**Computed maximum zone-centre phonon frequency without LO shift and volume per atom: crystals of space group Cmmm**

This page collects calculated maximum zone-centre phonon frequency without LO shift and volume per atom for 8 crystals of space group Cmmm. The calculations were carried out in UPET at the PET-MAD-S 1.6 level.

| crystal | max. phonon at Γ, no LO shift (cm⁻¹) | volume per atom (Å³) |
|---|---|---|
| SnBrCl | 217 | 34.1 |
| TaNbMo4 | 249 | 16.4 |
| ZrTiSi2 | 341 | 16.3 |
| TaWSi4 | 389 | 13.8 |
| Ca3BeF8 | 456 | 12.2 |
| Zr3NbN4 | 504 | 11.8 |
| ZrTiN | 574 | 14.2 |
| HfSiO4 | 877 | 10.1 |

For SnBrCl, a volume per atom of 34.1 Å³ is calculated, which is the largest in the table. The smallest volume per atom is that of HfSiO4, 10.1 Å³. When the crystals are compared by volume per atom, those with the larger values are mostly found to have a lower maximum zone-centre phonon frequency without LO shift. ZrTiN and Ca3BeF8 go against this. Although the volume per atom of ZrTiN (14.2 Å³) is larger than that of Ca3BeF8 (12.2 Å³), a higher maximum zone-centre phonon frequency without LO shift is obtained for ZrTiN: 574 cm⁻¹ against 456 cm⁻¹.